Table of distance to the site's neighbours and maximum gap near the Fermi level for point defects in crystals that contain antimony

Below are 9 point defects in crystals that contain antimony, each with its distance to the site's neighbours and maximum gap near the Fermi level as calculated with PBE+D3(BJ) in CP2K 2026.2.

| crystal | crystal structure | defect | mean distance to neighbours (Å) | max. gap near the Fermi level (eV) |
|---|---|---|---|---|
| BiSbTeSe2 | – | I-doped, sheet, cell of 20 atoms | 3.2350 | 0.90 |
| B2SbAs | P-4m2 | 10% Ge | 2.1245 | 0.84 |
| Sb2Te2Se | – | 25% As, sheet | 2.9811 | 0.70 |
| Al2GaSb3 | P3m1 | Si-doped, cell of 24 atoms | 2.4415 | 0.69 |
| BiSbSe3 | Pnma | 25% Sn | 3.0130 | 0.57 |
| InSb3Te3Se3 | R3m | 16.7% Sn | 2.9481 | 0.26 |
| AlGaInSb3 | Imm2 | 6.67% Ge | 2.5555 | 0.20 |
| Sb2TeSe2 | R3m | 14.3% Bi, +2% biaxial strain in the (0001) plane | 3.0249 | 0.20 |
| Bi5Sb3 | R3m | Pb-doped, cell of 32 atoms | 3.0845 | 0.20 |

No clear link between the maximum gap near the Fermi level and the distance to the site's neighbours shows up in these rows.